**Overview of refractive index at 589 nm with excitons and reflectance at 589 nm in crystals of three elements**

The table lists the refractive index at 589 nm with excitons and reflectance at 589 nm of 8 crystals of three elements, calculated with HSE06+BSE in VASP. These calculations start from structures relaxed with another method, HSE06. The mean atomic mass is not a calculated result but follows from the formula.

```
crystal          structure  mean atomic mass (u)  refractive index at 589 nm, with excitons  reflectance at 589 nm (%)
MgSiO3                 R-3                  20.1                                      1.790                        8.0
Sc2Ge2O7              C2/m                  31.6                                      1.955                       11.2
SrSnO3              I4/mcm                  50.9                                      2.040                       11.7
Mg2PN3              Cmc2_1                  20.3                                      2.115                       12.7
LaAlO3    cubic perovskite                  42.8                                      2.156                       12.8
Ba2SnO4             I4/mmm                  65.3                                      2.133                       13.1
KNbO3                  R3m                  36.0                                      2.327                       16.2
ScB3N4               P-43m                  16.7                                      2.493                       18.0
```

The highest reflectance at 589 nm in the table belongs to ScB3N4 (18.0 %), the lowest to MgSiO3 (8.0 %). In this table, refractive index at 589 nm with excitons and reflectance at 589 nm tend to rise together. Against this tendency, LaAlO3 combines a higher refractive index at 589 nm with excitons than Ba2SnO4 (2.156 against 2.133) with a reflectance at 589 nm that is lower (12.8 % against 13.1 %).